This table gathers maximum zone-centre phonon frequency without LO shift, minimum optical phonon frequency, effective hole mass and static permittivity for 6 crystals that contain oxygen. All of them came from PBEsol calculations run in Quantum ESPRESSO.

| crystal | max. phonon at Γ, no LO shift (cm⁻¹) | min. optical phonon at Γ (cm⁻¹) | hole mass (mₑ) | static relative permittivity |
|---|---|---|---|---|
| Y2O3 (P-3m1) | 503.4 | 140 | 0.867 | 19.51 |
| MgZnO2 (I-42d) | 541.9 | 147 | 0.979 | 7.45 |
| Sc2SO2 (P6_3/mmc) | 606.6 | 101 | 0.871 | 17.04 |
| SiGe3O8 (C2/m) | 847.0 | 168 | 1.276 | 13.48 |
| Si3GeO8 (P2/m) | 944.9 | 195 | 1.241 | 11.73 |
| SiP2O7 (P6_3/m) | 1279.4 | 91 | 1.868 | 6.12 |

Where the effective hole mass was larger, the maximum zone-centre phonon frequency without LO shift was usually higher too. One exception was MgZnO2 compared with Sc2SO2. Its effective hole mass was larger, at 0.979 mₑ versus 0.871 mₑ, but its maximum zone-centre phonon frequency without LO shift, at 541.9 cm⁻¹, was lower than the 606.6 cm⁻¹ of Sc2SO2. Among the 3 crystals that contain silicon, the effective hole mass averaged 1.462 mₑ, against 0.906 mₑ among the rest.